Using the unnamed code, we computed the electron affinity and surface energy of 9 films that contain magnesium at the r2SCAN+D3(BJ) level. The results are listed in the table.

| crystal | crystal structure | film | electron affinity (eV) | surface energy (J/m²) |
|---|---|---|---|---|
| MgGeN2(11-20) | P3m1 | 8.1 Å | 3.9 | 1.48 |
| MgTiO3(11-20) | R3c | 10.1 Å | 4.0 | 1.81 |
| Mg3N2(11-20) | R-3c | 8.1 Å | 2.2 | 1.97 |
| MgZn2Te3(100) | Imm2 | 10.9 Å | 3.2 | 0.45 |
| MgMoN2(11-20) | P6_3/mmc | 4.3 Å | 3.8 | 3.58 |
| MgZnO2(010) | C2/m | 4.5 Å | 3.9 | 2.47 |
| MgHgTe2(110) | I-42d | 13.7 Å | 3.9 | 0.36 |
| Mg2V2O7(110) | C2/m | 15.1 Å | 4.8 | 0.84 |
| Mg2SnS3(10-10) | P-3m1 | 6.6 Å | 3.4 | 0.67 |

No systematic correlation between the electron affinity and the surface energy is apparent in these data. Separating the 3 crystals that contain oxygen from the rest gives mean values of the electron affinity of 4.2 eV and 3.4 eV, respectively. The electron affinity ranges from 2.2 eV for Mg3N2(11-20) to 4.8 eV for Mg2V2O7(110).